The following table gives calculated values for 13 crystals that contain aluminium: the volume per atom and density, obtained with r2SCAN in the unnamed code. Of the listed quantities, the mean atomic mass is the one that does not depend on the calculations, since the formula determines it.

```
crystal             mean atomic mass (u)  volume per atom (Å³)  density (g/cm³)
AlGaInBSb4 (Cm)                     88.7                27.641              5.3
AlCu6Bi (P-6m2)                     77.2                13.944              9.2
AlNiAg2 (F-43m)                     75.4                14.718              8.5
AlIn (Pm)                           70.9                21.506              5.5
AlRuBi2O6 (P4/mmm)                  64.2                11.481              9.3
AlGa3SbAsP2 (Pmm2)                  61.8                22.879              4.5
NbAl5Co4 (P4/mmm)                   46.4                12.306              6.3
CrAl (P4/nmm)                       39.5                12.862              5.1
YAlO3 (I4/mcm)                      32.8                10.039              5.4
SrAl2Ge2O8 (P-3)                    31.9                14.610              3.6
AlGaO3 (Cc)                         28.9                13.757              3.5
YAl3N4 (Cmmm)                       28.2                 9.958              4.7
V3Al3N8 (P-6)                       24.7                12.411              3.3
```

No crystal in the table has a density above that of AlRuBi2O6, which is 9.3 g/cm³, and none has one below that of V3Al3N8, which is 3.3 g/cm³. Crystals with a higher density tend to have a higher mean atomic mass as well, though not without exception.

An exception can be seen in AlRuBi2O6 and AlGaInBSb4. With a density of 9.3 g/cm³ against 5.3 g/cm³, AlRuBi2O6 has the higher density, and still its mean atomic mass is lower: 64.2 u against 88.7 u for AlGaInBSb4. For AlGaInBSb4 the lower density follows from the space its atoms occupy. Each atom has 27.641 Å³, while in AlRuBi2O6 each has 11.481 Å³, and this outweighs the heavier atoms of AlGaInBSb4. Likewise, the tendency does not hold for YAlO3 and AlGa3SbAsP2. YAlO3 has the higher density of the two (5.4 g/cm³, while AlGa3SbAsP2 has 4.5 g/cm³), and yet its mean atomic mass (32.8 u) is lower than that of AlGa3SbAsP2 (61.8 u). The heavier atoms of AlGa3SbAsP2 do not make it denser than YAlO3, because they take up more room: 22.879 Å³ per atom compared with 10.039 Å³. AlIn and YAlO3 almost share a density (5.5 g/cm³, 5.4 g/cm³), while their mean atomic mass values, 70.9 u and 32.8 u, lie clearly apart.